## Results for crystals that contain tin: density and mean nearest-neighbour distance

The table lists the density and mean nearest-neighbour distance of 13 crystals that contain tin, calculated with AM05 in SIESTA 5.4.2. The mean atomic mass in the table follows from the formula and is not a calculated result.

```
crystal	mean atomic mass (u)	density (g/cm³)	mean nearest-neighbour distance (Å)
Sr2TiSnO6 (P4/mmm)	43.78	5.693	2.13
Si22SnC (Amm2)	31.19	2.632	2.26
SnBr2 (rutile)	92.84	4.201	2.98
SnSiO4 (F-43m)	35.13	2.532	1.68
GeSn2C (P3m1)	80.52	5.975	2.34
GeSnN2 (I-42d)	54.84	6.297	2.06
InAg9SnBi (P3m1)	117.78	10.386	2.94
SnO2 (P6_222)	50.24	3.665	1.97
V3SnO8 (Immm)	33.29	5.324	1.93
ZnCdSn2O6 (R3)	51.12	6.879	2.08
Ti4GeSnO12 (C222)	31.93	2.687	1.80
InSn (C222)	116.76	7.173	3.03
Cu2Sn (P4/nmm)	81.93	8.786	2.56
```

InSn has the largest mean nearest-neighbour distance in the table, at 3.03 Å, and SnSiO4 the smallest, at 1.68 Å. Crystals with a higher mean atomic mass mostly have a larger mean nearest-neighbour distance as well. Counter to this tendency, the mean nearest-neighbour distance of SnO2 (1.97 Å) is smaller than that of Si22SnC (2.26 Å), even though the mean atomic mass of SnO2 is higher (50.24 u vs 31.19 u).